Crystals that contain gallium: electronic permittivity, mean nearest-neighbour distance and band gap

Here are 8 crystals that contain gallium, each with its electronic permittivity, mean nearest-neighbour distance and band gap as calculated with PBEsol in Quantum ESPRESSO.

| crystal | electronic relative permittivity | mean nearest-neighbour distance (Å) | band gap (eV) |
|---|---|---|---|
| GaB2N3 (Imm2) | 5.2 | 1.62 | 2.769 |
| GaB3N4 (P-43m) | 5.0 | 1.65 | 3.602 |
| AlGa2N3 (Imm2) | 5.4 | 1.91 | 2.442 |
| GaAl3N4 (Pm-3m) | 5.8 | 2.05 | 1.768 |
| Sc2Ga3InN6 (P-3m1) | 9.2 | 2.17 | 1.407 |
| AlGa3P4 (P-43m) | 10.0 | 2.36 | 1.474 |
| Ga4AsP3 (P-4m2) | 11.4 | 2.37 | 1.295 |
| Al5GaAs6 (Pmm2) | 10.2 | 2.46 | 1.315 |

On the whole, the electronic permittivity drops as the band gap rises, though not in every case. AlGa3P4 and Sc2Ga3InN6 run the other way. The band gap of AlGa3P4, at 1.474 eV, is larger than the 1.407 eV of Sc2Ga3InN6, yet the electronic permittivity of AlGa3P4 is higher, at 10.0 against 9.2. Of all entries, Ga4AsP3 has the highest electronic permittivity (11.4) and GaB3N4 the lowest electronic permittivity (5.0).